Below are 10 crystals that contain aluminium. Their effective hole mass and band gap come from LDA calculations carried out in VASP 6.6.1. Before these calculations, the crystal structures had been relaxed with PBEsol. Unlike the other columns, the mean atomic mass comes directly from the formula, not from the calculations.

```json
[
  {"crystal": "YAlAg2H8 (I-4)", "hole mass (mₑ)": 0.79, "band gap (eV)": 0.386, "mean atomic mass (u)": 28},
  {"crystal": "Na3AlSeC (Ima2)", "hole mass (mₑ)": 1.66, "band gap (eV)": 0.484, "mean atomic mass (u)": 31},
  {"crystal": "Zn3AlGaN4 (Cc)", "hole mass (mₑ)": 1.05, "band gap (eV)": 0.942, "mean atomic mass (u)": 39},
  {"crystal": "AlGa4InP6 (R3)", "hole mass (mₑ)": 0.26, "band gap (eV)": 1.160, "mean atomic mass (u)": 51},
  {"crystal": "Al3As2P (P3m1)", "hole mass (mₑ)": 0.27, "band gap (eV)": 1.275, "mean atomic mass (u)": 44},
  {"crystal": "AlGaInP3 (C222)", "hole mass (mₑ)": 0.23, "band gap (eV)": 1.360, "mean atomic mass (u)": 51},
  {"crystal": "AlInO3 (R3c)", "hole mass (mₑ)": 2.76, "band gap (eV)": 2.443, "mean atomic mass (u)": 38},
  {"crystal": "ZnAl3GaCdO8 (R3m)", "hole mass (mₑ)": 0.99, "band gap (eV)": 2.877, "mean atomic mass (u)": 33},
  {"crystal": "Al3GaO6 (Cm)", "hole mass (mₑ)": 3.73, "band gap (eV)": 3.851, "mean atomic mass (u)": 25},
  {"crystal": "YScAl2O6 (P-3m1)", "hole mass (mₑ)": 1.14, "band gap (eV)": 3.869, "mean atomic mass (u)": 28}
]
```

The largest effective hole mass belongs to Al3GaO6, at 3.73 mₑ. The smallest belongs to AlGaInP3, at 0.23 mₑ. The mean atomic mass and the effective hole mass tend to move in opposite directions: a higher mean atomic mass usually means a smaller effective hole mass.

For AlInO3 and YAlAg2H8, the mean atomic mass is 38 u and 28 u, and the effective hole mass is 2.76 mₑ and 0.79 mₑ. Here the crystal with the higher mean atomic mass has the larger effective hole mass, against the tendency. Of the crystals listed, 3 contain phosphorus. Their mean effective hole mass is 0.25 mₑ, compared with 1.73 mₑ for the others.